Below: minimum direct gap and density for 19 crystals of space group P3m1, as calculated with PBE+D3(BJ) in the unnamed code. The column for mean atomic mass came from the chemical formula alone, not from any calculation.

```
crystal,minimum direct gap (eV),mean atomic mass (u),density (g/cm³)
W2TeSe3,1.2,122.0,9.71
WMoTe2S2,1.4,99.9,8.15
W3MoSeS7,1.0,79.2,7.44
Mo2TeSe3,1.1,92.7,7.41
WMo3SeS7,1.2,64.6,6.09
Sn2Se3S,0.9,84.4,5.65
Zr3SnSe7S,0.9,81.4,5.55
GaIn3Te2Se2,0.2,103.4,5.55
Ga2In2TeSe3,0.2,91.7,5.40
In8Te2Se3S3,0.2,94.2,5.31
HfSn2SeS5,1.2,72.8,5.30
MgCd5Se6,0.8,88.3,5.22
GeSn2Se3S3,0.6,71.5,5.17
ZrSn2Se3S3,1.1,73.5,5.14
ScAlTe3,0.6,90.9,5.00
ZrSeS,1.2,67.4,4.85
MgCd5S6,1.4,64.9,4.38
Al2SbAs,0.4,62.7,4.04
AgSbCl4,1.3,61.9,3.85
```

The highest density in the table was found for W2TeSe3, at 9.71 g/cm³. The lowest density was that of AgSbCl4, at 3.85 g/cm³. A higher mean atomic mass tended to go with a higher density in this table.

ScAlTe3 and WMo3SeS7 were one exception. Although ScAlTe3 had the higher mean atomic mass (90.9 u, against 64.6 u for WMo3SeS7), its density of 5.00 g/cm³ was lower than the 6.09 g/cm³ of WMo3SeS7. The volume per atom of ScAlTe3 was 30.18 Å³, that of WMo3SeS7 17.62 Å³. This larger volume outweighed the heavier atoms of ScAlTe3, so ScAlTe3 came out less dense. Density being mean atomic mass over volume per atom, nothing else was needed to explain it.